## Current results on bulk modulus and shear modulus for crystals that contain aluminium

The table below lists the bulk modulus and shear modulus I have calculated so far for 17 crystals that contain aluminium, using PBEsol in the unnamed plane-wave code. Some of these crystals exist only on paper, and calculations of this kind cannot show whether each of them can be made.

| crystal | bulk modulus (GPa) | shear modulus (GPa) |
|---|---|---|
| Al10WMo (P321) | 130.22 | 102 |
| Ti3AlN2 (P6_3/mmc) | 189.92 | 135 |
| Al2In3P5 (I-4m2) | 74.53 | 37 |
| AlRu (CsCl type) | 220.18 | 116 |
| MnAlCdAgO4 (I-4) | 120.53 | 15 |
| AlIn3N4 (R-3m) | 194.99 | 111 |
| Zn2AlAgTe4 (I-42m) | 50.17 | 21 |
| HfAl2 (P6/mmm) | 116.63 | 66 |
| Al3SiC2 (P6_3/mmc) | 125.43 | 57 |
| Al3Ni4Ge (Im-3m) | 175.80 | 66 |
| Al4RhRu3 (Im-3m) | 218.12 | 114 |
| AlNiCu (P3m1) | 152.24 | 59 |
| AlGaIn2P4 (Cm) | 75.66 | 39 |
| AlMoN2 (P3m1) | 225.92 | 78 |
| Al5InAs6 (Pmm2) | 69.32 | 37 |
| AlAgHg2S4 (I-42m) | 66.38 | 18 |
| YAlN2 (P4/mmm) | 186.41 | 140 |

Of the crystals in the table, AlMoN2 has the highest bulk modulus (225.92 GPa) and Zn2AlAgTe4 the lowest bulk modulus (50.17 GPa). I see a general tendency for a higher shear modulus to go with a higher bulk modulus. I note an exception in YAlN2 compared with AlMoN2: its shear modulus is higher (140 GPa versus 78 GPa), while its bulk modulus is lower (186.41 GPa versus 225.92 GPa). Al5InAs6 and MnAlCdAgO4 break the tendency as well. In my results Al5InAs6 has the higher shear modulus, 37 GPa against 15 GPa for MnAlCdAgO4, while its bulk modulus of 69.32 GPa is lower than the 120.53 GPa I obtained for MnAlCdAgO4.